The mean nearest-neighbour distance and density of crystals that contain sulfur

This table gives the mean nearest-neighbour distance and density for 11 crystals that contain sulfur. The values come from calculations with r2SCAN, done in GPAW.

<table>
<tr><th>crystal</th><th>structure</th><th>mean nearest-neighbour distance (Å)</th><th>density (g/cm³)</th></tr>
<tr><td>SnPb3S4</td><td>Cmmm</td><td>2.95</td><td>6.916</td></tr>
<tr><td>GeBi2S4</td><td>I-4m2</td><td>2.74</td><td>5.977</td></tr>
<tr><td>Y4P2S3</td><td>P-6m2</td><td>2.72</td><td>3.820</td></tr>
<tr><td>LiSbS2</td><td>I4_1/amd</td><td>2.71</td><td>3.965</td></tr>
<tr><td>Zr2P2S</td><td>P-3m1</td><td>2.62</td><td>4.658</td></tr>
<tr><td>Nb2Mo2Se5S</td><td>Pm</td><td>2.52</td><td>6.815</td></tr>
<tr><td>MgHg2S3</td><td>P3m1</td><td>2.51</td><td>5.757</td></tr>
<tr><td>Cu2HgSnSe2S2</td><td>Fmm2</td><td>2.40</td><td>6.011</td></tr>
<tr><td>MoS2</td><td>rutile</td><td>2.38</td><td>4.791</td></tr>
<tr><td>BaHfSO2</td><td>P4/mmm</td><td>2.38</td><td>6.942</td></tr>
<tr><td>Zn3CdS4</td><td>P-43m</td><td>2.36</td><td>4.357</td></tr>
</table>

The data give no clear trend between the mean nearest-neighbour distance and the density. The mean nearest-neighbour distance ranges from 2.36 Å for Zn3CdS4 to 2.95 Å for SnPb3S4.